Density, volume per atom and effective hole mass of crystals of space group Pm

The table below lists the density, volume per atom and effective hole mass of 9 crystals of space group Pm, all calculated with r2SCAN+D3(BJ) in VASP.

| crystal | density (g/cm³) | volume per atom (Å³) | hole mass (mₑ) |
|---|---|---|---|
| Al2Ga6Te3Se3S2 | 4.607 | 26.05 | 0.38 |
| Ga3SbTe4Se2 | 5.880 | 28.22 | 0.37 |
| TaInSe2S2 | 5.922 | 24.20 | 0.41 |
| W2Mo2SeS7 | 6.543 | 18.25 | 0.73 |
| W3MoTe2SeS5 | 7.775 | 20.32 | 0.91 |
| W2Mo2Se7S | 7.845 | 20.19 | 0.87 |
| W3MoTe2Se3S3 | 8.206 | 20.84 | 0.90 |
| WMoTe2Se2 | 8.286 | 23.15 | 1.28 |
| WSeS | 8.469 | 19.27 | 0.73 |

WSeS shows the highest density in this set, 8.469 g/cm³, and Al2Ga6Te3Se3S2 the lowest, 4.607 g/cm³. There is a general tendency for the effective hole mass to be larger in crystals whose density is higher, with some exceptions. The tendency does not hold for WSeS and W3MoTe2SeS5. Although the density of WSeS is higher (8.469 g/cm³ against 7.775 g/cm³), its effective hole mass is smaller than that of W3MoTe2SeS5 (0.73 mₑ against 0.91 mₑ).